### Computed density of states near the Fermi level, volume per atom and density for crystals of four elements

Using GPAW 26.7.0, the density of states near the Fermi level, volume per atom and density of 11 crystals of four elements were calculated with PBEsol. The results are tabulated below. Values of mean atomic mass are taken from the formula and were not calculated. The synthesis of all of these crystals is not shown to be possible by such calculations. Some exist only on paper.

| crystal | structure | DOS within 0.2 eV of the Fermi level (states/eV per atom) | mean atomic mass (u) | volume per atom (Å³) | density (g/cm³) |
|---|---|---|---|---|---|
| Ti4AlSnC2 | P-6m2 | 0.35 | 45.1 | 14.1 | 5.3 |
| AlCoNiCu | P4mm | 0.91 | 52.0 | 11.5 | 7.5 |
| Ti2Ru2CN | I-4m2 | 0.72 | 54.0 | 11.5 | 7.8 |
| ZrNbSiC | R3m | 0.67 | 56.1 | 14.7 | 6.3 |
| TaFeSn2O6 | P4/mmm | 0.33 | 57.0 | 12.3 | 7.7 |
| Fe5CoNiPt | P4/mmm | 1.01 | 74.0 | 11.7 | 10.5 |
| Ti2Ta2Nb2C3 | C2/m | 0.46 | 75.5 | 13.4 | 9.4 |
| NaSn2AsBr2 | P-6m2 | 0.13 | 82.5 | 27.5 | 5.0 |
| SrMgCuSb2 | P3m1 | 0.45 | 83.8 | 26.7 | 5.2 |
| Cu3Ag3SnBi | Pmm2 | 0.26 | 105.2 | 17.1 | 10.2 |
| LiInAuSn | F-43m | 0.45 | 109.4 | 19.9 | 9.1 |

At the top of the range in density of states near the Fermi level stands Fe5CoNiPt with 1.01 states/eV per atom. At the bottom stands NaSn2AsBr2 with 0.13 states/eV per atom. In general, the volume per atom is smaller where the density of states near the Fermi level is higher.

One exception is given by ZrNbSiC and TaFeSn2O6, with values of density of states near the Fermi level of 0.67 states/eV per atom and 0.33 states/eV per atom and values of volume per atom of 14.7 Å³ and 12.3 Å³. Here the crystal with the higher density of states near the Fermi level, ZrNbSiC, has the larger volume per atom. Against the tendency as well, a volume per atom of 26.7 Å³ is computed for SrMgCuSb2, which is larger than the 17.1 Å³ of Cu3Ag3SnBi, although the density of states near the Fermi level of SrMgCuSb2 (0.45 states/eV per atom) is higher than that of Cu3Ag3SnBi (0.26 states/eV per atom). Among the listed crystals, 5 contain tin. Their mean density of states near the Fermi level is 0.30 states/eV per atom, compared with 0.70 states/eV per atom for the rest.